The mean nearest-neighbour distance and basal-plane lattice thermal conductivity at 300 K given here for 7 crystals of space group I-4m2 that contain sulfur were obtained by calculation, using PET-OMat-S as implemented in UPET 0.3.1. Please keep in mind that the mean atomic mass follows from the formula alone and did not come out of the calculations.

| crystal | mean nearest-neighbour distance (Å) | mean atomic mass (u) | basal-plane lattice thermal conductivity at 300 K (W/(m K)) |
|---|---|---|---|
| Cd3TeS2 | 2.64 | 88.2 | 5.0 |
| MgCd2S3 | 2.52 | 57.6 | 10.6 |
| MgZn2Se2S | 2.45 | 57.5 | 13.2 |
| Zn3TeS2 | 2.43 | 64.6 | 10.1 |
| Zn2CdSeS2 | 2.43 | 64.4 | 12.7 |
| MgZn2SeS2 | 2.41 | 49.7 | 12.4 |
| Zn2CdS3 | 2.40 | 56.6 | 13.7 |

Looking at the mean nearest-neighbour distance and the mean atomic mass side by side, the two tend to rise together. Compare MgCd2S3 with Zn3TeS2. Although MgCd2S3 has the larger mean nearest-neighbour distance (2.52 Å, against 2.43 Å for Zn3TeS2), its mean atomic mass of 57.6 u is lower than the 64.6 u of Zn3TeS2. Of all crystals in the table, Cd3TeS2 has the largest mean nearest-neighbour distance (2.64 Å) and Zn2CdS3 the smallest (2.40 Å). Calculations of this kind do not show whether all of these crystals can be made, and some of them exist only on paper.